### Crystals of space group P2/m that contain arsenic: mean nearest-neighbour distance and lattice parameter c

Calculated values (PBEsol, GPAW) of the mean nearest-neighbour distance and lattice parameter c are listed for 9 crystals of space group P2/m that contain arsenic.

| crystal | mean nearest-neighbour distance (Å) | c (Å) |
|---|---|---|
| TaNbAs4 | 2.596 | 8.7171 |
| NbMoAs4 | 2.567 | 8.6508 |
| NaLaMg4As4 | 2.722 | 7.5583 |
| BaSrAs4O12 | 1.938 | 5.6445 |
| CoAsS | 2.240 | 5.5590 |
| NbVAs2Cl2 | 2.449 | 6.4839 |
| BaCaMg4As4 | 2.756 | 7.6337 |
| TiNbAs2Cl2 | 2.488 | 6.0179 |
| NbCrAs2Cl2 | 2.432 | 6.5053 |

TaNbAs4 has the largest lattice parameter c in the table, 8.7171 Å, and CoAsS the smallest, 5.5590 Å. Lattice parameter c and mean nearest-neighbour distance mostly rise together: a larger lattice parameter c usually means a larger mean nearest-neighbour distance. An exception: the lattice parameter c of TaNbAs4 is larger than that of BaCaMg4As4 (8.7171 Å against 7.6337 Å), but its mean nearest-neighbour distance is smaller (2.596 Å against 2.756 Å). Likewise, NbMoAs4 has a larger lattice parameter c than NaLaMg4As4 (8.6508 Å compared with 7.5583 Å), whereas its mean nearest-neighbour distance is smaller (2.567 Å compared with 2.722 Å).

Whether each of these crystals can actually be made is not established by the calculations, and some are known only on paper.